All values in the table are calculated. They cover the lattice parameter a, minimum optical phonon frequency, formation energy and maximum zone-centre phonon frequency without LO shift of 6 crystals of space group I-4 that contain oxygen and come from SevenNet-0+D3(BJ) runs in SevenNet 0.13.0.

| crystal | a (Å) | min. optical phonon at Γ (cm⁻¹) | formation energy (eV/atom) | max. phonon at Γ, no LO shift (cm⁻¹) |
|---|---|---|---|---|
| ZrHfGeSnO8 | 5.01 | 40 | -2.6423 | 713.18 |
| ZrHfTiGeO8 | 4.92 | 123 | -3.0056 | 739.09 |
| ZrHfGe2O8 | 4.89 | 131 | -2.6792 | 740.14 |
| YNbSi2O8 | 4.76 | 153 | -2.9135 | 846.52 |
| BSbO4 | 4.73 | 156 | -1.6779 | 870.10 |
| ZrSi2GeO8 | 4.61 | -71 | -2.5268 | 885.69 |

The largest lattice parameter a belongs to ZrHfGeSnO8 (5.01 Å), the smallest lattice parameter a to ZrSi2GeO8 (4.61 Å). Ranking the crystals by lattice parameter a gives the opposite sequence to ranking them by maximum zone-centre phonon frequency without LO shift. Of the crystals listed, 3 contain hafnium. Their mean lattice parameter a is 4.94 Å, compared with 4.70 Å for the rest. Any imaginary phonon frequency is listed here as a negative number, and its presence means that this form of the structure is not stable.